**Point defects in crystals that contain selenium: maximum shift of a host atom, outward shift of the neighbours and defect formation energy**

For 16 point defects in crystals that contain selenium, the table gives the maximum shift of a host atom, outward shift of the neighbours and defect formation energy as PET-OMat-S+D3(BJ) calculations in UPET yield them.

| crystal | crystal structure | defect | max. shift of a host atom (Å) | mean outward shift of neighbours (Å) | defect formation energy (eV) |
|---|---|---|---|---|---|
| Na4Ag4Te2SeS | I4mm | Te vacancy, cell of 23 atoms | 0.423 | -0.13 | 2.128 |
| Cd4Te2SeS | Pmm2 | Se-on-Te antisite, cell of 32 atoms | 0.141 | -0.13 | -0.430 |
| Cd3HgTe2Se2 | P3m1 | Te vacancy (next to 1 Cd and 3 Hg), cell of 31 atoms | 0.793 | -0.43 | 1.635 |
| Ga4SeS3 | P3m1 | S vacancy (site 2 of 3), cell of 31 atoms | 0.202 | -0.20 | 3.115 |
| ZrSnSe4 | P-3m1 | Se vacancy (site 1 of 4), cell of 35 atoms | 0.541 | 0.07 | 1.360 |
| WMoSe4 | P-6m2 | Se-on-Mo antisite, cell of 24 atoms | 0.179 | 0.12 | 4.548 |
| Bi2Se2O | – | Se vacancy (4-fold site), sheet, cell of 19 atoms | 0.632 | 0.01 | 1.143 |
| In4Se3S | P3m1 | S vacancy, cell of 31 atoms | 0.277 | -0.28 | 2.607 |
| Hf3Se5S | P3m1 | Se vacancy (site 4 of 5), cell of 35 atoms | 0.054 | 0.05 | 3.606 |
| ZnCd4TeSe4 | R3m | Cd vacancy (site 1 of 4), cell of 29 atoms | 0.418 | -0.38 | 1.732 |
| BiSb3Te3Se3 | Cm | Se-on-Sb antisite (next to 3 Se and 3 Te), cell of 30 atoms | 0.266 | 0.01 | 1.113 |
| WSeS | P-6m2 | S-on-Se antisite (site 1 of 2), cell of 36 atoms | 0.035 | -0.03 | -0.622 |
| Cd2SeS | P-4m2 | Se vacancy, cell of 31 atoms | 0.449 | -0.45 | 2.715 |
| AlInSe2 | Cm | Se vacancy (site 1 of 6), cell of 35 atoms | 0.586 | 0.41 | 2.592 |
| MnBi2Te2Se2 | R-3m | Se vacancy, cell of 27 atoms | 0.280 | -0.01 | 2.343 |
| MoSeS | P-6m2 | S-on-Mo antisite (next to 6 Se), cell of 24 atoms | 0.127 | 0.07 | 4.521 |

Knowing the outward shift of the neighbours of a crystal here tells little about its defect formation energy. The Se vacancy in AlInSe2 has the largest outward shift of the neighbours in the table, 0.41 Å, and the Se vacancy in Cd2SeS the smallest, -0.45 Å. The 4 crystals that contain cadmium have a mean outward shift of the neighbours of -0.35 Å, the others one of 0.01 Å.

The defects are neutral, and their energies refer to atoms exchanged with the pure elements.